**The lattice parameter a and lattice parameter b of crystals of space group P2/m that contain sulfur**

Calculations with SevenNet-0 in SevenNet gave the lattice parameter a and lattice parameter b of 12 crystals of space group P2/m that contain sulfur, which are collected in the table below.

| crystal | a (Å) | b (Å) |
|---|---|---|
| NiCuSe2S2 | 4.947 | 3.688 |
| TaNb3S8 | 6.158 | 3.384 |
| Mg2ZnCd3S6 | 6.629 | 3.808 |
| Sn4TeSeS2 | 7.435 | 4.252 |
| Sn6SeS5 | 7.224 | 4.158 |
| NaCrTeS4 | 6.557 | 3.642 |
| HgSnPb2S4 | 7.286 | 4.092 |
| Cr2CuS4 | 5.769 | 3.495 |
| La4SeSO4 | 7.051 | 4.087 |
| Sc4S3O3 | 6.224 | 3.375 |
| Pb6SeS5 | 7.403 | 4.273 |
| Ge6SeS5 | 6.822 | 3.849 |

- The table showed a tendency for the lattice parameter a to be larger in crystals where the lattice parameter b was larger.
- Compared with Sc4S3O3, NiCuSe2S2 had a larger lattice parameter b, 3.688 Å against 3.375 Å, and yet a smaller lattice parameter a, 4.947 Å against 6.224 Å, contrary to the tendency.
- No crystal in the table exceeded Sn4TeSeS2 in lattice parameter a (7.435 Å), and none fell below NiCuSe2S2 (4.947 Å).
- The 3 crystals that contain tin had a mean lattice parameter a of 7.315 Å, compared with 6.396 Å for the others.

The calculations said nothing about whether all of these crystals could be made. Several of them had only been proposed on paper.